The table below lists the mean nearest-neighbour distance, surface energy and band gap of 6 films with (11-20) faces, calculated with PBEsol in VASP 6.6.1.

```
crystal	crystal structure	film	mean nearest-neighbour distance (Å)	surface energy (J/m²)	band gap (eV)
GaIn2AsN2(11-20)	P3m1	3.6 Å	2.051	0.34	1.465
AlGa2Sb2P(11-20)	P3m1	4.2 Å	2.458	0.47	1.404
AlGa2AsP2(11-20)	P3m1	3.9 Å	2.312	0.68	1.798
GaInAsN(11-20)	P3m1	5.6 Å	2.073	0.70	0.460
CoCu(11-20)	R-3m	8.6 Å	2.379	2.32	0.000
MoSi3C4(11-20)	P3m1	6.2 Å	1.839	2.45	0.158
```

Crystals with a higher surface energy mostly have a smaller band gap. An exception is AlGa2AsP2(11-20): its surface energy is higher than that of GaIn2AsN2(11-20) (0.68 J/m² against 0.34 J/m²), yet its band gap is larger (1.798 eV against 1.465 eV). Start with the extremes: the surface energy is highest for MoSi3C4(11-20), at 2.45 J/m², and lowest for GaIn2AsN2(11-20), at 0.34 J/m².